## Computed lattice parameter b and lattice parameter a for crystals of space group Ima2 that contain nitrogen

We collect here the lattice parameter b and lattice parameter a of 8 crystals of space group Ima2 that contain nitrogen. PET-MAD-S 1.6 calculations in UPET provide every value.

| crystal | b (Å) | a (Å) |
|---|---|---|
| RbYCdN2 | 8.704 | 8.305 |
| ZrZnN2 | 8.290 | 5.918 |
| MgZrN2 | 8.249 | 5.883 |
| ZnSnN2 | 8.159 | 5.816 |
| AlIn3P2N2 | 7.502 | 7.531 |
| ZnGeN2 | 7.401 | 5.517 |
| ZnSiN2 | 7.047 | 5.317 |
| B2PN | 5.891 | 5.813 |

RbYCdN2 has the largest lattice parameter a in the table, 8.305 Å, and ZnSiN2 the smallest, 5.317 Å. The lattice parameter b and the lattice parameter a mostly rise together in this table. Compare MgZrN2 with AlIn3P2N2: the lattice parameter b of MgZrN2, 8.249 Å, exceeds that of AlIn3P2N2, 7.502 Å, yet the lattice parameter a of MgZrN2, 5.883 Å, is smaller than the 7.531 Å of AlIn3P2N2. With almost equal lattice parameter b (7.502 Å for AlIn3P2N2, 7.401 Å for ZnGeN2), the two crystals still reach quite different values of lattice parameter a, 7.531 Å and 5.517 Å.